Here we look at 11 crystals of space group Immm. For each one, r2SCAN calculations in the unnamed code gave the volume per atom, density of states near the Fermi level and density shown in the table.

| crystal | volume per atom (Å³) | DOS within 0.2 eV of the Fermi level (states/eV per atom) | density (g/cm³) |
|---|---|---|---|
| Ti2CrN3 | 9.30 | 0.345 | 5.6 |
| Ti2VC3 | 9.68 | 0.321 | 5.2 |
| VNi2 | 11.10 | 0.820 | 8.4 |
| Ca2CuO3 | 12.39 | 0.115 | 4.3 |
| IrRu2 | 13.75 | 0.934 | 15.9 |
| TaNbCoRu5 | 14.10 | 1.058 | 12.3 |
| HfSi2 | 15.88 | 0.485 | 8.2 |
| NbMo3 | 16.15 | 0.473 | 9.8 |
| Lu2AlSi2 | 18.87 | 0.429 | 7.6 |
| Ba3LaAs2 | 35.59 | 0.759 | 5.4 |
| Ba3LaPb2 | 43.68 | 0.844 | 6.1 |

The density ranges from 4.3 g/cm³ for Ca2CuO3 up to 15.9 g/cm³ for IrRu2. As a rule, the higher the density of states near the Fermi level, the higher the density, though not without exceptions. NbMo3 and Ba3LaPb2 break the rule: Ba3LaPb2 has a higher density of states near the Fermi level (0.844 states/eV per atom against 0.473 states/eV per atom) and still a lower density (6.1 g/cm³ against 9.8 g/cm³).